Table of change in volume per atom and distance to the site's neighbours for point defects in crystals that contain gallium

Below are 13 point defects in crystals that contain gallium. We calculated their change in volume per atom and distance to the site's neighbours with PBE+D3(BJ), using GPAW.

| crystal | crystal structure | defect | change in volume (%) | mean distance to neighbours (Å) |
|---|---|---|---|---|
| LiGaS2 | R3m | 12.5% Br | 6.73 | 2.6784 |
| GaSbTe3 | R3m | 25% Pb | 3.30 | 3.0869 |
| GaInTeSe | R3m | 14.3% Br | 1.80 | 2.7778 |
| Ga3InSe2S2 | P3m1 | Cd-doped, cell of 32 atoms | 0.65 | 2.5323 |
| Ga3InSe3S | P3m1 | 8.33% Hg | 0.34 | 2.6239 |
| GaS | P6_3/mmc | Ge-doped, +0.8% biaxial strain in the (0001) plane, cell of 32 atoms | 0.12 | 2.4500 |
| GaInSe2 | P6_3mc | Ge-doped, −1.5% biaxial strain in the (0001) plane, cell of 32 atoms | -0.07 | 2.5926 |
| Ga2TeSe | R3m | Cd-doped, cell of 28 atoms | -0.32 | 2.6525 |
| GaIn3Se4 | P3m1 | Zn-doped, cell of 32 atoms | -0.92 | 2.5254 |
| GaIn3Te2Se2 | P3m1 | 8.33% Si | -1.00 | 2.5750 |
| Ga4TeSe2S | P2/m | 25% Cl | -1.01 | 2.5827 |
| GaIn3S4 | P3m1 | 25% Cl | -1.46 | 2.7905 |
| Al2Ga5InSe8 | P3m1 | 12.5% Cl | -1.93 | 2.6510 |

Ge-doped GaS has the smallest distance to the site's neighbours of all entries. GaSbTe3 with 25% Pb has the largest distance to the site's neighbours. Plot distance to the site's neighbours against change in volume per atom for these crystals. The points show no clear pattern.